### Electron affinity, minimum direct gap, surface energy and ionisation energy for a set of films that contain arsenic

For 8 films that contain arsenic, the electron affinity, minimum direct gap, surface energy and ionisation energy were calculated with PBE, using VASP 6.6.1, and are collected in the table below.

| crystal | crystal structure | film | electron affinity (eV) | minimum direct gap (eV) | surface energy (J/m²) | ionisation energy (eV) |
|---|---|---|---|---|---|---|
| Al2AsP(010) | Cm | 11.9 Å | 4.369 | 1.511 | 0.794 | 5.505 |
| GaInAsP(11-20) | P3m1 | 6.2 Å | 4.307 | 1.409 | 0.518 | 5.379 |
| Al2GaAs3(100) | I-4m2 | 8.1 Å | 4.096 | 1.518 | 0.654 | 5.228 |
| AlGaInAs3(010) | Imm2 | 8.3 Å | 3.931 | 1.110 | 0.550 | 5.007 |
| AlInSbAs(110) | P222_1 | 4.4 Å | 3.879 | 1.276 | 0.351 | 5.155 |
| In3SbAsP(100) | Imm2 | 4.4 Å | 3.804 | 0.960 | 0.346 | 4.763 |
| In2AsP(100) | Pmn2_1 | 4.3 Å | 3.561 | 1.688 | 0.403 | 5.249 |
| LaAsO3(001) | P2_1/m | 12.1 Å | 2.359 | 2.861 | 0.438 | 5.035 |

No crystal in the table has a surface energy above that of Al2AsP(010), which is 0.794 J/m², and none has one below that of In3SbAsP(100), which is 0.346 J/m². Crystals with a larger electron affinity tend to have a higher surface energy as well, though not without exception. An exception can be seen in AlInSbAs(110) and LaAsO3(001). With an electron affinity of 3.879 eV against 2.359 eV, AlInSbAs(110) has the larger electron affinity, and still its surface energy is lower: 0.351 J/m² against 0.438 J/m² for LaAsO3(001). Al2AsP(010) and GaInAsP(11-20) have nearly the same electron affinity (4.369 eV and 4.307 eV), but clearly different values of surface energy: 0.794 J/m² and 0.518 J/m².